**Computed formation energy, volume per atom and density of crystals that contain germanium**

The table contains 11 crystals that contain germanium together with their formation energy, volume per atom and density, which were calculated with PBE in GPAW. The column with the mean atomic mass was added from the formulas and was not an output of the calculations.

| crystal | structure | formation energy (eV/atom) | volume per atom (Å³) | mean atomic mass (u) | density (g/cm³) |
|---|---|---|---|---|---|
| Co2SiGe | P2_1/m | -0.3485 | 12.504 | 55 | 7.257 |
| PtGe2 | I4/mmm | 0.0119 | 17.547 | 113 | 10.736 |
| MnCo2Ge | Heusler | -0.2372 | 11.832 | 61 | 8.611 |
| Y2Ru2SiGe | Pmn2_1 | -0.7627 | 18.444 | 80 | 7.213 |
| GeSn5N8 | Pm | 0.3063 | 16.154 | 56 | 5.714 |
| GePb2C | P3m1 | 0.9960 | 25.707 | 125 | 8.059 |
| GePbSe4 | Cmmm | 0.0884 | 28.296 | 99 | 5.827 |
| HfSi2Ge2C | P3m1 | 0.1895 | 16.733 | 65 | 6.483 |
| Zn3Ge | I4/mmm | 0.1250 | 16.219 | 67 | 6.879 |
| Ge5Pb | C2/m | 0.1470 | 26.683 | 95 | 5.916 |
| Si12GeC3 | R3 | 0.3373 | 14.914 | 28 | 3.101 |

At the top end, the volume per atom of GePbSe4 was 28.296 Å³. At the bottom end was MnCo2Ge, with a volume per atom of 11.832 Å³. I found that a larger volume per atom usually went together with a higher mean atomic mass.

This did not hold for GePbSe4 and GePb2C. The volume per atom of GePbSe4 was larger, 28.296 Å³ against 25.707 Å³, yet its mean atomic mass was lower, 99 u against 125 u. Splitting the table into the 3 crystals that contain lead and the rest gave a mean volume per atom of 26.895 Å³ for the first group and 15.543 Å³ for the second.